This table covers 10 crystals of four elements. Listed are density of states near the Fermi level and mean nearest-neighbour distance, calculated at the optB88-vdW level with SIESTA. Unlike the other columns, mean atomic mass follows from the formula alone.

| crystal | structure | mean atomic mass (u) | DOS within 0.2 eV of the Fermi level (states/eV per atom) | mean nearest-neighbour distance (Å) |
|---|---|---|---|---|
| CoCuAgSn | Pmmm | 87.3 | 0.730 | 2.676 |
| HfTiV2N4 | P2/m | 48.0 | 0.556 | 2.118 |
| ZrPt2GeN4 | Cm | 76.3 | 0.545 | 1.952 |
| Ni2SCl2O | Pmm2 | 39.4 | 0.486 | 2.158 |
| HfTiTa2N4 | P2/m | 80.5 | 0.404 | 2.197 |
| PtSiSnC | P3m1 | 88.5 | 0.334 | 2.162 |
| Ni3IrSi3Ge | Pm | 65.6 | 0.292 | 2.352 |
| Zn2CdCuO4 | Pm | 46.3 | 0.227 | 2.002 |
| Ti2SiCN2 | P3m1 | 27.3 | 0.216 | 2.048 |
| GaSbTeSe2 | Cm | 95.4 | 0.145 | 2.784 |

Across these crystals, density of states near the Fermi level and mean nearest-neighbour distance vary without a clear connection. The 3 crystals that contain silicon have a mean density of states near the Fermi level of 0.281 states/eV per atom. The others average 0.442 states/eV per atom. These calculations do not show whether all of these crystals can be made. Some exist only on paper.